Crystals that contain zinc: calculated band gap and mean nearest-neighbour distance

The table lists the band gap and mean nearest-neighbour distance of 14 crystals that contain zinc, calculated with LDA in SIESTA.

| crystal | band gap (eV) | mean nearest-neighbour distance (Å) |
|---|---|---|
| ZnSnN2 (P3m1) | 0.00 | 2.0229 |
| ZnTe (P6_3/mmc) | 0.00 | 2.6138 |
| Sc2ZnIr (Heusler) | 0.00 | 2.7596 |
| ZnCu2O4 (I4_1/a) | 0.52 | 1.8619 |
| MgZn2CdO4 (P3m1) | 0.31 | 1.9708 |
| Zn3CdTe2SeS (P3m1) | 0.00 | 2.4927 |
| Zn4SnTe4Se (P4mm) | 0.00 | 2.7142 |
| Mn2ZnAu (P4/mmm) | 0.00 | 2.6047 |
| ZnCd3Se4 (I-42m) | 0.61 | 2.6087 |
| ZnCu3S4 (P-43m) | 0.00 | 2.2271 |
| ZnSe (P6_3/mmc) | 0.00 | 2.4357 |
| Zn6WO8 (Fm-3m) | 0.00 | 2.0667 |
| ZnCd3Se2S2 (Cm) | 0.98 | 2.4441 |
| ZnCd2Hg2Te5 (Imm2) | 0.17 | 2.7437 |

The data give no sign of a clear connection between mean nearest-neighbour distance and band gap. The band gap of Mn2ZnAu is 0.00 eV and that of ZnCd3Se4 is 0.61 eV, although their mean nearest-neighbour distance is nearly the same: 2.6047 Å against 2.6087 Å. Of all entries, Sc2ZnIr has the largest mean nearest-neighbour distance, 2.7596 Å, and ZnCu2O4 the smallest, 1.8619 Å.